Table of lattice parameter a and density for crystals of space group P4/nmm

For 7 crystals of space group P4/nmm I computed the lattice parameter a and density with optB88-vdW. The calculations were carried out in VASP, and the table summarizes the results. I obtained the mean atomic mass from the chemical formula alone, not from the calculations.

| crystal | a (Å) | mean atomic mass (u) | density (g/cm³) |
|---|---|---|---|
| InSb | 3.27 | 118.3 | 6.842 |
| TiCu | 3.11 | 55.7 | 6.473 |
| CuI | 4.11 | 95.2 | 5.876 |
| SnSO | 3.58 | 55.6 | 5.658 |
| MoSO | 3.26 | 48.0 | 5.643 |
| BaGaGeF | 4.31 | 74.7 | 5.531 |
| RbCdSb | 4.94 | 106.5 | 5.150 |

I find the largest lattice parameter a for RbCdSb (4.94 Å) and the smallest lattice parameter a for TiCu (3.11 Å). The density and the lattice parameter a broadly run against each other in this table. A higher density usually comes with a smaller lattice parameter a. The trend breaks down for CuI relative to MoSO. Its density is higher, at 5.876 g/cm³ against 5.643 g/cm³, but its lattice parameter a is larger, at 4.11 Å against 3.26 Å.